The maximum atomic spin moment and density of states near the Fermi level listed here for 6 point defects in crystals that contain tungsten are calculated values (PBEsol, GPAW 26.7.0).

```
crystal  crystal structure                      defect  max. spin moment of an atom (μB)  DOS within 0.4 eV of the Fermi level (states/eV per atom)
NbCo4W               F-43m   V-doped, cell of 24 atoms                             0.309                                                       1.60
W2B                 I4/mcm  Mn-doped, cell of 24 atoms                             1.410                                                       0.55
WSi2                I4/mmm                      10% Cr                             2.073                                                       0.31
FeW3                 Fm-3m  Ru-doped, cell of 32 atoms                             1.828                                                       0.82
Co4WMo               F-43m                    6.25% Mn                             1.215                                                       1.51
VWO4                  Cmmm   N-doped, cell of 24 atoms                             1.373                                                       0.50
```

On the whole, the density of states near the Fermi level is lower for crystals whose maximum atomic spin moment is larger. The tendency fails for Ru-doped FeW3 compared with N-doped VWO4. Its maximum atomic spin moment is larger (1.828 μB against 1.373 μB), but its density of states near the Fermi level is higher (0.82 states/eV per atom against 0.50 states/eV per atom). Of all entries, V-doped NbCo4W reaches the highest density of states near the Fermi level, 1.60 states/eV per atom, while WSi2 with 10% Cr has the lowest density of states near the Fermi level, 0.31 states/eV per atom.